## Lattice parameter c and formation energy of selected crystals of space group Pca2_1

Using VASP 6.6.1 at the r2SCAN level, the lattice parameter c and formation energy were obtained for 7 crystals of space group Pca2_1. They are listed below. The mean atomic mass column is obtained from the formula, not from the calculations.

| crystal | c (Å) | formation energy (eV/atom) | mean atomic mass (u) |
|---|---|---|---|
| ZrSe2 | 6.483 | −1.4341 | 83.06 |
| HfSe2 | 6.454 | −1.3588 | 112.14 |
| PdPtSe4 | 6.222 | −0.2376 | 102.90 |
| TiSe2 | 6.192 | −1.0704 | 68.60 |
| PdSnS | 6.153 | −0.5503 | 85.73 |
| ZnSnN2 | 5.496 | −0.0422 | 53.03 |
| WMoC | 5.214 | −0.1066 | 97.27 |

Of all the entries, ZrSe2 has the largest lattice parameter c, at 6.483 Å. The smallest is that of WMoC, at 5.214 Å. The lattice parameter c tends to fall as the formation energy rises. Compare PdPtSe4 with TiSe2: the formation energy is −0.2376 eV/atom and −1.0704 eV/atom respectively, so PdPtSe4 has the higher formation energy, yet its lattice parameter c is larger (6.222 Å against 6.192 Å). Crystals that contain selenium (4 of them) have an average lattice parameter c of 6.338 Å, and the others one of 5.621 Å.